Listed here are 7 crystals of two elements together with their electronic permittivity and bulk modulus. The calculations used LDA as implemented in VASP 6.6.1.

```
crystal     structure  electronic relative permittivity  bulk modulus (GPa)
Li2O     antifluorite                              2.92               93.83
BeSe      zinc blende                              6.11               83.67
MgO       zinc blende                              3.01              131.91
CsCl        CsCl type                              3.15               25.00
MgTe         wurtzite                              5.61               38.82
HfO2         P4_2/nmc                              5.17              227.22
BP        zinc blende                              9.16              174.54
```

The electronic permittivity is highest for BP and lowest for Li2O, at 9.16 and 2.92 respectively. Bulk modulus does not follow electronic permittivity in any clear way here. Averaged over the 3 crystals that contain oxygen, the electronic permittivity is 3.70. The remaining crystals average 6.01.